# Crystals of space group P3m1 that contain nitrogen compared by band gap, lattice parameter a and density

In this section we look at 7 crystals of space group P3m1 that contain nitrogen, whose band gap, lattice parameter a and density were calculated with PBE+D3 in CP2K and are given in the table below. The mean atomic mass in the table is not a result of the calculations but follows directly from the formula. Whether all of these crystals can be made is not something calculations of this kind reveal, and some exist only on paper.

| crystal | mean atomic mass (u) | band gap (eV) | a (Å) | density (g/cm³) |
|---|---|---|---|---|
| ZnSiN2 | 30.4 | 0.8 | 3.0528 | 4.7 |
| AlGa5PN5 | 39.7 | 0.0 | 3.2897 | 5.1 |
| Al2GaN3 | 27.6 | 2.9 | 3.1294 | 4.2 |
| GaAlN2 | 31.2 | 2.8 | 3.1593 | 4.7 |
| Ga2InSbN2 | 67.3 | 0.0 | 3.2144 | 6.4 |
| In2PN | 68.7 | 0.0 | 3.8596 | 5.5 |
| GaBPN | 31.4 | 0.5 | 3.1939 | 4.4 |

With 31.2 u and 31.4 u, GaAlN2 and GaBPN hardly differ in mean atomic mass, and yet the band gap of GaAlN2, 2.8 eV, is clearly distinct from that of GaBPN, 0.5 eV. We can see a general tendency here: where the mean atomic mass is higher, the band gap is mostly smaller. GaAlN2 is one case that doesn't fit. Its mean atomic mass of 31.2 u is higher than the 30.4 u of ZnSiN2. Its band gap of 2.8 eV is larger than the 0.8 eV of ZnSiN2. If we separate out the 3 crystals that contain aluminium, their mean band gap comes to 1.9 eV, compared with 0.3 eV for the others.